Summary of lattice parameter a, density and formation energy for crystals of the CsCl type that contain ruthenium

This memo covers 13 crystals of the CsCl type that contain ruthenium. Their lattice parameter a, density and formation energy were calculated with UPET using PET-OMat-S, and the results are tabulated below. The mean atomic mass is derived from the formula, not from the calculations.

| crystal | a (Å) | density (g/cm³) | mean atomic mass (u) | formation energy (eV/atom) |
|---|---|---|---|---|
| HfRu | 3.242 | 13.62 | 139.8 | -0.7913 |
| TiRu | 3.081 | 8.46 | 74.5 | -0.7451 |
| ZrRu | 3.271 | 9.13 | 96.1 | -0.6522 |
| AlRu | 3.005 | 7.84 | 64.0 | -0.6264 |
| ScRu | 3.211 | 7.32 | 73.0 | -0.4979 |
| GaRu | 3.031 | 10.18 | 85.4 | -0.2547 |
| VRu | 3.006 | 9.30 | 76.0 | -0.2190 |
| NbRu | 3.179 | 10.03 | 97.0 | -0.1436 |
| FeRu | 2.959 | 10.05 | 78.5 | 0.1733 |
| NiRu | 2.911 | 10.76 | 79.9 | 0.2717 |
| CoRu | 2.923 | 10.64 | 80.0 | 0.3332 |
| RuMo | 3.111 | 10.87 | 98.5 | 0.3406 |
| AgRu | 3.152 | 11.08 | 104.5 | 0.8726 |

The density ranges from 7.32 g/cm³ for ScRu to 13.62 g/cm³ for HfRu. The data suggest that the mean atomic mass is generally higher for crystals with a higher density. This does not hold for every pair. NiRu has the higher density (10.76 g/cm³ against 10.03 g/cm³ for NbRu), yet its mean atomic mass is lower: 79.9 u against 97.0 u. NbRu is the less dense of the two despite its heavier atoms, because they take up more room: 16.062 Å³ per atom against 12.331 Å³ for NiRu. Where a single element is exchanged for its heavier group neighbour, the density goes up at each step (TiRu 8.46 g/cm³, ZrRu 9.13 g/cm³, HfRu 13.62 g/cm³).